# Films that contain nitrogen compared by band gap, electron affinity and ionisation energy

Listed are 7 films that contain nitrogen together with their band gap, electron affinity and ionisation energy. The values were calculated in VASP with optB88-vdW. The calculations start from structures that had already been relaxed at the PBEsol level.

```
crystal	crystal structure	film	band gap (eV)	electron affinity (eV)	ionisation energy (eV)
Al3B5As2N10(11-20)	–	7 Å, As at the surface	2.16	3.7	5.820
B2PN(11-20)	R3m	5.8 Å	1.21	4.4	5.592
Al3B5Sb2N10(11-20)	–	7 Å, Sb at the surface	2.09	3.0	5.135
AlBN2(010)	Cm	8.2 Å	1.97	3.1	5.042
GaAlN2(110)	P4/mmm	16.6 Å	0.79	3.8	4.587
Sc2InN3(010)	Immm	9.1 Å	1.22	3.1	4.345
ScInN2(001)	I4_1/amd	9.1 Å	0.19	3.9	4.072
```

- Among the crystals listed, Al3B5As2N10(11-20) has the largest band gap, at 2.16 eV, and ScInN2(001) the smallest, at 0.19 eV.
- The band gap and the ionisation energy tend to increase together: where the band gap is larger, the ionisation energy is mostly higher too.
- An exception is AlBN2(010) compared with B2PN(11-20): its band gap is larger, 1.97 eV against 1.21 eV, yet its ionisation energy, 5.042 eV, is lower than the 5.592 eV of B2PN(11-20).
- The band gap hardly distinguishes B2PN(11-20) (1.21 eV) from Sc2InN3(010) (1.22 eV), whereas the ionisation energy does, being 5.592 eV for the former and 4.345 eV for the latter.